## Computed maximum zone-centre phonon frequency without LO shift, Poisson's ratio and bulk modulus for crystals that contain oxygen

I computed the maximum zone-centre phonon frequency without LO shift, Poisson's ratio and bulk modulus for 13 crystals that contain oxygen with r2SCAN+rVV10, using the unnamed code, and collect the results in the following table.

```
crystal	max. phonon at Γ, no LO shift (cm⁻¹)	Poisson's ratio	bulk modulus (GPa)
SrHfAl2O6 (P4/mmm)	871	0.22	220.2
HfAl2SnO6 (P4/mmm)	859	0.24	219.3
TaAlPb2O6 (Fm-3m)	843	0.28	196.9
Lu2Hf2O7 (Fd-3m)	817	0.27	191.4
Ba2TaAlO6 (Fm-3m)	791	0.25	183.4
SrCaZr2O6 (Cmmm)	775	0.25	162.4
CaZr2PbO6 (Cmmm)	767	0.27	165.9
La2MnCdO6 (R-3)	686	0.38	159.2
MgHf2ZnO6 (R3)	677	0.32	171.2
ZnGe2SnO5 (P3m1)	620	0.36	56.0
MgSn3O4 (Cm)	597	0.28	42.2
SnO (Pmn2_1)	527	0.20	20.6
BaSnO2 (P4mm)	357	0.29	61.9
```

The bulk modulus ranges from 20.6 GPa for SnO up to 220.2 GPa for SrHfAl2O6. Crystals with a higher bulk modulus mostly have a higher maximum zone-centre phonon frequency without LO shift as well. Not every pair follows this. For MgHf2ZnO6 the bulk modulus is 171.2 GPa and for SrCaZr2O6 it is 162.4 GPa, so MgHf2ZnO6 has the higher bulk modulus, yet the maximum zone-centre phonon frequency without LO shift of MgHf2ZnO6, 677 cm⁻¹, is lower than that of SrCaZr2O6, 775 cm⁻¹. I average the bulk modulus separately: 80.0 GPa for the 5 crystals that contain tin, and 181.3 GPa for the rest. Some of these crystals exist only on paper, and calculations like mine do not show which of them can be made.